### Crystals of space group R3m that contain phosphorus: band gaps

What follows is a table of 13 crystals of space group R3m that contain phosphorus together with their band gaps. The values are not measured but calculated, using r2SCAN as implemented in the unnamed code. The crystal structures used here had been relaxed beforehand with PBEsol. The mean atomic mass is listed alongside the calculated values, although it follows simply from the composition given by the formula.

| crystal | mean atomic mass (u) | band gap (eV) |
|---|---|---|
| Al2GaInP4 | 45.3 | 1.584 |
| In8As4PN3 | 80.7 | 0.000 |
| In4As2PN | 81.8 | 0.000 |
| Ga4As2PN | 59.2 | 0.000 |
| Cu4SnP10 | 45.5 | 0.401 |
| Al2GaIn2P5 | 50.8 | 1.533 |
| AlIn4Sb2P3 | 82.3 | 0.000 |
| Cu4PbP10 | 51.4 | 0.517 |
| In8As4P3N | 82.8 | 0.000 |
| Ga2AsP | 61.3 | 1.483 |
| GaIn4P5 | 68.4 | 0.920 |
| Al4SbP3 | 40.3 | 0.302 |
| AlInSbP | 73.6 | 0.000 |

The band gap and the mean atomic mass tend to run in opposite directions: where the band gap is larger, the mean atomic mass is mostly lower. A departure from this tendency is seen for Ga2AsP and Al4SbP3. Of the two, Ga2AsP has the larger band gap, 1.483 eV compared with 0.302 eV, whereas its mean atomic mass, 61.3 u, is higher than the 40.3 u of Al4SbP3. Grouping the crystals shows a mean band gap of 1.104 eV for the 5 that contain gallium, set against 0.152 eV for all the others.